Using CP2K with LDA, the density, band gap and mean nearest-neighbour distance were calculated for 11 crystals of space group P3m1 that contain sulfur, and the table below presents them side by side.

| crystal | density (g/cm³) | band gap (eV) | mean nearest-neighbour distance (Å) |
|---|---|---|---|
| Al2Ge2Se2S3 | 4.4 | 0.00 | 2.527 |
| ZnCd3S4 | 4.8 | 1.02 | 2.431 |
| InAgS2 | 5.1 | 0.00 | 2.437 |
| MgHgS2 | 5.1 | 0.60 | 2.472 |
| Zn6Te2Se3S | 5.5 | 0.33 | 2.424 |
| Sn4TeSe3S4 | 5.6 | 0.00 | 2.646 |
| Cd6Te2Se3S | 5.7 | 0.00 | 2.621 |
| GaTlSeS | 6.5 | 0.00 | 2.504 |
| ZnHg3Se2S2 | 7.4 | 0.00 | 2.487 |
| Hg6Te2Se3S | 8.1 | 0.00 | 2.637 |
| Bi4SeS | 9.1 | 0.00 | 2.955 |

If we order the crystals by band gap, we see that those with a larger band gap mostly have a smaller mean nearest-neighbour distance, though not in every case. ZnCd3S4 and Zn6Te2Se3S run against this tendency. ZnCd3S4 has the larger band gap (1.02 eV against 0.33 eV), while its mean nearest-neighbour distance of 2.431 Å is larger than the 2.424 Å of Zn6Te2Se3S. Going down a group for one element while keeping the rest fixed, as in Zn6Te2Se3S 2.424 Å, Cd6Te2Se3S 2.621 Å, Hg6Te2Se3S 2.637 Å, the mean nearest-neighbour distance increases steadily.